The table below lists the mean nearest-neighbour distance, minimum direct gap and surface energy of 8 films with (001) faces that contain nitrogen, all calculated with PBE in GPAW 26.7.0.

| crystal | crystal structure | film | mean nearest-neighbour distance (Å) | minimum direct gap (eV) | surface energy (J/m²) |
|---|---|---|---|---|---|
| SiGeN2O(001) | P2_1 | 9.7 Å | 1.72 | 2.69 | 1.46 |
| HfNF(001) | P-1 | 15.9 Å | 2.10 | 2.14 | 1.16 |
| TaNO(001) | P2_1/c | 5.1 Å | 1.93 | 1.88 | 1.37 |
| NbNO(001) | P2_1/c | 5.1 Å | 1.89 | 1.70 | 1.10 |
| Si2GeN4(001) | P2_1/m | 13.6 Å | 1.74 | 1.48 | 2.11 |
| Sc2AlN3(001) | Immm | 9.2 Å | 2.06 | 0.95 | 2.53 |
| ScN(001) | rock salt | 4.5 Å | 2.13 | 0.52 | 1.17 |
| YN(001) | rock salt | 7.4 Å | 2.37 | 0.37 | 1.01 |

On the whole, mean nearest-neighbour distance goes down as minimum direct gap goes up: where the minimum direct gap is larger, the mean nearest-neighbour distance tends to be smaller. Compare HfNF(001) and Si2GeN4(001): HfNF(001) has a minimum direct gap of 2.14 eV and Si2GeN4(001) one of 1.48 eV, so HfNF(001) has the larger minimum direct gap. Its mean nearest-neighbour distance is larger, though: 2.10 Å for HfNF(001), 1.74 Å for Si2GeN4(001). The minimum direct gap runs from 0.37 eV for YN(001) up to 2.69 eV for SiGeN2O(001). For the 3 crystals that contain oxygen, the minimum direct gap averages 2.09 eV. The others average 1.09 eV.